### Computed values: minimum direct gaps of crystals that contain magnesium

Calculations with LDA in VASP 6.6.1 gave the minimum direct gaps of 11 crystals that contain magnesium. These values are collected in the table. The geometries were not relaxed in these runs. They had been relaxed with PBE before. Unlike the other columns, the mean atomic mass is fixed by the formula. It was not calculated.

| crystal | mean atomic mass (u) | minimum direct gap (eV) |
|---|---|---|
| MgSiO3 (R-3) | 20.1 | 5.857 |
| Mg2AsI (R3m) | 62.6 | 0.543 |
| MgZnF4 (P-42_1m) | 27.6 | 4.757 |
| MgZn3CdSe5 (R3m) | 72.8 | 0.700 |
| MgTiO3 (I4/mcm) | 24.0 | 2.182 |
| MgCO3 (R-3c) | 16.9 | 5.496 |
| MgTi2O5 (Cmcm) | 25.0 | 2.739 |
| MgZn3CdS5 (R3m) | 49.3 | 1.410 |
| MgZnO2 (Cm) | 30.4 | 1.840 |
| MgZn3CdO5 (R3m) | 41.3 | 0.373 |
| MgSeO4 (Cmcm) | 27.9 | 2.862 |

Where the minimum direct gap is larger, the mean atomic mass is mostly lower. Check MgZnF4 and MgTiO3 for yourself. MgZnF4 has the larger minimum direct gap (4.757 eV, against 2.182 eV for MgTiO3), yet its mean atomic mass (27.6 u) is higher than that of MgTiO3 (24.0 u).